**Table: mean nearest-neighbour distance and surface energy of films with (110) faces**

The table below gives the mean nearest-neighbour distance and surface energy of 12 films with (110) faces, all calculated with PET-OMat-S in UPET.

<table>
<tr><th>crystal</th><th>crystal structure</th><th>film</th><th>mean nearest-neighbour distance (Å)</th><th>surface energy (J/m²)</th></tr>
<tr><td>TiZnNiCu(110)</td><td>P4mm</td><td>6.5 Å</td><td>2.481</td><td>1.46</td></tr>
<tr><td>CoAg(110)</td><td>P4/nmm</td><td>5.8 Å</td><td>2.508</td><td>1.30</td></tr>
<tr><td>Mg3BN3(110)</td><td>P4/mmm</td><td>8.7 Å</td><td>1.757</td><td>0.67</td></tr>
<tr><td>NiSi2(110)</td><td>fluorite</td><td>9.6 Å</td><td>2.318</td><td>1.13</td></tr>
<tr><td>Cu(110)</td><td>fcc</td><td>5.1 Å</td><td>2.478</td><td>1.69</td></tr>
<tr><td>FeCoPt2(110)</td><td>Pmmm</td><td>8.8 Å</td><td>2.600</td><td>1.73</td></tr>
<tr><td>CoSi(110)</td><td>CsCl type</td><td>7.9 Å</td><td>2.346</td><td>0.80</td></tr>
<tr><td>FeN(110)</td><td>zinc blende</td><td>10.5 Å</td><td>1.791</td><td>1.38</td></tr>
<tr><td>YSb(110)</td><td>rock salt</td><td>6.5 Å</td><td>3.049</td><td>1.06</td></tr>
<tr><td>Al2RhIr(110)</td><td>P4/mmm</td><td>8.4 Å</td><td>2.557</td><td>1.79</td></tr>
<tr><td>ZnNiCuPt(110)</td><td>Pmm2</td><td>4.3 Å</td><td>2.551</td><td>1.33</td></tr>
<tr><td>AgAu(110)</td><td>P4/mmm</td><td>12.3 Å</td><td>2.901</td><td>0.84</td></tr>
</table>

The surface energy ranges from 0.67 J/m² for Mg3BN3(110) up to 1.79 J/m² for Al2RhIr(110). Comparing mean nearest-neighbour distance with surface energy across these crystals, I find no recognisable pattern.